The Fermi velocity, volume per atom and basal-plane Drude plasma energy of crystals that contain niobium

Using the unnamed code with r2SCAN, the Fermi velocity, volume per atom and basal-plane Drude plasma energy were calculated for 16 crystals that contain niobium, and the results are gathered in the table. The mean atomic mass is not a calculated result but follows directly from the chemical formula.

```
crystal           mean Fermi velocity (×10⁵ m/s)  volume per atom (Å³)  mean atomic mass (u)  basal-plane Drude plasma energy (eV)
TaNbMo (I4mm)                               5.12                  17.1                 123.3                                 7.493
NbIrRu2 (P4/mmm)                            4.90                  14.6                 121.8                                 7.284
HfNbB2 (R-3m)                               6.87                  13.1                  73.3                                 6.282
TiNbC2 (R-3m)                               6.50                  10.7                  41.2                                 5.888
NbS (WC type)                               5.71                  15.6                  62.5                                 5.525
NbRh (NiAs type)                            4.47                  17.8                  97.9                                 5.448
NbGaRhRu (P4mm)                             4.03                  14.7                  91.7                                 4.940
NbPd3 (I4/mmm)                              4.76                  15.3                 103.0                                 4.926
ZrNbSi (P3m1)                               4.70                  19.5                  70.7                                 4.909
NbPt (NiAs type)                            3.83                  19.0                 144.0                                 4.758
NbAl2 (P6/mmm)                              4.33                  16.2                  49.0                                 4.688
TiNbGe (P3m1)                               3.20                  17.5                  71.1                                 4.474
Nb2AlN (R-3m)                               2.78                  14.1                  56.7                                 4.153
TiNbAlW (P4mm)                              2.76                  16.5                  87.9                                 2.872
NbVC (P3m1)                                 2.62                  12.5                  52.0                                 2.701
HfNbN (P3m1)                                4.05                  14.5                  95.1                                 2.615
```

Broadly, crystals with a higher Fermi velocity also tend to have a higher basal-plane Drude plasma energy. Not every crystal follows this pattern. Compare HfNbN and TiNbGe, whose Fermi velocity values are 4.05 ×10⁵ m/s and 3.20 ×10⁵ m/s, respectively. Although the Fermi velocity of HfNbN is higher, its basal-plane Drude plasma energy (2.615 eV) is lower than that of TiNbGe (4.474 eV).